This table covers 7 crystals of space group Immm that contain gold. The density, mean nearest-neighbour distance and lattice parameter b shown for each were calculated with EAM, with LAMMPS as the code.

| crystal | density (g/cm³) | mean nearest-neighbour distance (Å) | b (Å) |
|---|---|---|---|
| Ni2Au | 13.4 | 2.59 | 3.57 |
| AuPd2 | 14.7 | 2.79 | 3.95 |
| Au2Pd3 | 15.2 | 2.79 | 3.96 |
| Ag2Au3 | 15.9 | 2.84 | 4.08 |
| AgAu2 | 16.6 | 2.85 | 4.08 |
| AgAu4 | 17.6 | 2.85 | 4.09 |
| Au4Pt | 19.7 | 2.83 | 3.94 |

The lattice parameter b and the mean nearest-neighbour distance mostly move together here. A crystal with a larger lattice parameter b usually also has a larger mean nearest-neighbour distance. The trend does not hold for Au2Pd3 and Au4Pt. The lattice parameter b is 3.96 Å for Au2Pd3 and 3.94 Å for Au4Pt, while the mean nearest-neighbour distance is 2.79 Å for Au2Pd3, which is smaller than the 2.83 Å of Au4Pt.